## Minimum optical phonon frequency and maximum zone-centre phonon frequency without LO shift of crystals of space group P6/mmm

I ran MACE-MPA-0 calculations in MACE for 8 crystals of space group P6/mmm. The table gives their minimum optical phonon frequency and maximum zone-centre phonon frequency without LO shift.

| crystal | min. optical phonon at Γ (cm⁻¹) | max. phonon at Γ, no LO shift (cm⁻¹) |
|---|---|---|
| VB2 | 444 | 890.80 |
| FeB2 | 251 | 912.57 |
| HfTiB4 | 202 | 790.18 |
| ErP2 | 112 | 205.00 |
| CoNiSn2 | 64 | 253.53 |
| LaAg3Si2 | 51 | 234.77 |
| BaSn5 | 38 | 124.68 |
| Cs2Zn3SeN2 | -129 | 677.95 |

Crystals with a higher maximum zone-centre phonon frequency without LO shift mostly have a higher minimum optical phonon frequency as well. It is a tendency, not a strict rule. Cs2Zn3SeN2 is one case that doesn't fit. Its maximum zone-centre phonon frequency without LO shift of 677.95 cm⁻¹ is higher than the 205.00 cm⁻¹ of ErP2. Its minimum optical phonon frequency of -129 cm⁻¹ is lower than the 112 cm⁻¹ of ErP2. The mean minimum optical phonon frequency is 299 cm⁻¹ for the 3 crystals that contain boron. It is 27 cm⁻¹ for all others. VB2 has the highest minimum optical phonon frequency in the table, at 444 cm⁻¹. Cs2Zn3SeN2 has the lowest, at -129 cm⁻¹. In the phonon table, a negative frequency stands for an imaginary one. An imaginary frequency means that the structure is not stable in this form.